Computed Poisson's ratio, volume per atom, transverse speed of sound and shear modulus for crystals of space group Cc that contain arsenic

We calculated the Poisson's ratio, volume per atom, transverse speed of sound and shear modulus of 12 crystals of space group Cc that contain arsenic using PET-OMat-S as implemented in UPET, and the results are collected in the following table.

| crystal | Poisson's ratio | volume per atom (Å³) | transverse speed of sound (km/s) | shear modulus (GPa) |
|---|---|---|---|---|
| CdAgAsS3 | 0.28 | 23.631 | 1.73 | 13.68 |
| ScAlAsP | 0.39 | 24.756 | 2.30 | 15.76 |
| CdSnAsP | 0.27 | 27.837 | 2.29 | 26.29 |
| In3AsP2 | 0.27 | 27.470 | 2.48 | 29.74 |
| Al3Sb2As | 0.25 | 27.799 | 2.82 | 31.71 |
| AlGaInAs3 | 0.26 | 25.485 | 2.63 | 32.65 |
| ZnSnAsP | 0.26 | 24.711 | 2.62 | 33.35 |
| GaIn2AsP2 | 0.26 | 25.389 | 2.66 | 33.66 |
| Ga2InAsP2 | 0.25 | 23.506 | 2.90 | 38.64 |
| Al3As2P | 0.26 | 22.599 | 3.60 | 41.53 |
| ZnSiAsP | 0.24 | 20.705 | 3.49 | 48.57 |
| Nb3AsP2 | 0.26 | 16.735 | 3.79 | 98.74 |

Among the crystals in the table, Nb3AsP2 has the highest shear modulus (98.74 GPa), whereas CdAgAsS3 has the lowest (13.68 GPa). In general, a higher shear modulus goes along with a higher transverse speed of sound in this set. This trend does not hold for every pair, however. Of ZnSnAsP and Al3Sb2As, ZnSnAsP has the higher shear modulus (33.35 GPa against 31.71 GPa), yet its transverse speed of sound (2.62 km/s) is lower than that of Al3Sb2As (2.82 km/s). Whether each of these crystals can actually be made cannot be decided from such calculations, and some are known only on paper.